Table of minimum optical phonon frequency and elastic constant C11 for 12 crystals of three elements. The calculations were done in SIESTA with PBE.

```
crystal   structure  min. optical phonon at Γ (cm⁻¹)  C11 (GPa)
TaCo2Ru      P4/mmm                              132     362.56
ScGaO3          R32                              160     313.73
Ni4Si3Ge         R3                              103     242.68
ZrAl2Cu      P4/nmm                              126     182.28
Al6P5N         P31m                              113     163.46
SrPbO2       P4/mmm                              -97     150.36
SrCdF4         R-3m                               84     113.16
GaAuSe2         R3m                               34      80.10
Cd2HgTe3      I-4m2                               30      61.28
CdPtCl6         R-3                               68      53.31
KTlCl2        P-3m1                               44      27.72
LiIn2Ge       F-43m                               69      26.34
```

Roughly speaking, minimum optical phonon frequency follows elastic constant C11: a higher elastic constant C11 mostly goes with a higher minimum optical phonon frequency. SrPbO2 and LiIn2Ge don't fit this. The elastic constant C11 of SrPbO2 is higher (150.36 GPa vs. 26.34 GPa), but its minimum optical phonon frequency of -97 cm⁻¹ is lower than the 69 cm⁻¹ of LiIn2Ge. Phonon frequencies are listed below. Negative values are how imaginary frequencies are written here, and they mean this form of the structure isn't stable.